### Computed surface energy, mean nearest-neighbour distance, minimum direct gap and ionisation energy of films with (010) faces

PBE calculations with VASP were performed for 13 films with (010) faces, and the resulting surface energy, mean nearest-neighbour distance, minimum direct gap and ionisation energy are given in the table.

```
crystal          crystal structure    film  surface energy (J/m²)  mean nearest-neighbour distance (Å)  minimum direct gap (eV)  ionisation energy (eV)
Li2AgBr3(010)                 C2/m   6.0 Å                   0.23                               2.6193                      2.9                     6.1
La2LuYO6(010)                   Cm   7.6 Å                   0.95                               2.2098                      2.8                     4.2
Cd3TeSeS(010)                 Imm2   8.9 Å                   0.24                               2.6201                      1.2                     5.4
Ge2Sb2Te5(010)                  Cm  12.2 Å                   0.11                               2.8021                      0.6                     4.6
GaAlP2(010)                 Pmc2_1  20.2 Å                   0.62                               2.3577                      1.6                     5.4
ZrSiN2O(010)                    Cc   8.6 Å                   1.43                               1.7230                      2.5                     6.0
AlBN2(010)                      Cm   5.4 Å                   1.47                               1.5662                      2.2                     5.1
HfO2(010)                   Pca2_1  15.2 Å                   1.80                               2.0648                      3.6                     7.1
CaF2(010)                   Pmc2_1   4.2 Å                   0.54                               2.1995                      6.0                     8.6
Al2Ga2AsP3(010)                 Cm   3.9 Å                   0.56                               2.3220                      2.1                     5.8
Sb2Te2Se(010)                   Cm   8.4 Å                   0.20                               2.7321                      1.0                     4.9
Mg3CdO4(010)                  C2/m   7.7 Å                   1.72                               2.0755                      0.8                     4.6
Sb4Te5Se(010)                   Cm   4.2 Å                   0.13                               2.7428                      1.5                     5.0
```

With 2.8021 Å, the mean nearest-neighbour distance of Ge2Sb2Te5(010) is the largest in the set. The smallest mean nearest-neighbour distance, 1.5662 Å, is calculated for AlBN2(010). A larger mean nearest-neighbour distance is generally accompanied by a lower surface energy, although the trend is not strict. This tendency is not followed by GaAlP2(010) and CaF2(010). Although the mean nearest-neighbour distance of GaAlP2(010) is larger (2.3577 Å against 2.1995 Å), its surface energy of 0.62 J/m² is higher than the 0.54 J/m² of CaF2(010).